We calculated the band gaps of 8 crystals that contain bismuth using HSE06 as implemented in the unnamed code, and the results are collected in the following table. Structural relaxation preceded these calculations and was done with PBEsol. The column of mean atomic masses is derived from the formulas and is not a result of the calculations.

```
crystal    structure  mean atomic mass (u)  band gap (eV)
BiVO4         P4/nbm                 53.99            2.3
Ca2TaBiO6       Pmm2                 56.61            2.5
ScBiSeO2        Cmcm                 72.98            1.8
SrBiBrO2        Cmcm                 81.70            4.3
SmCoBiF       P4/nmm                109.32            0.0
GaInBiAs         R3m                117.11            0.0
La2BiN        P4/nmm                125.20            0.0
Au3Bi          Fm-3m                199.97            0.0
```

A smaller band gap is mostly found in crystals whose mean atomic mass is higher. This trend does not hold for every pair, however. Of SrBiBrO2 and BiVO4, SrBiBrO2 has the higher mean atomic mass (81.70 u against 53.99 u), yet its band gap (4.3 eV) is larger than that of BiVO4 (2.3 eV). A mean band gap of 2.7 eV is found for the 4 crystals that contain oxygen, against 0.0 eV for the remaining crystals.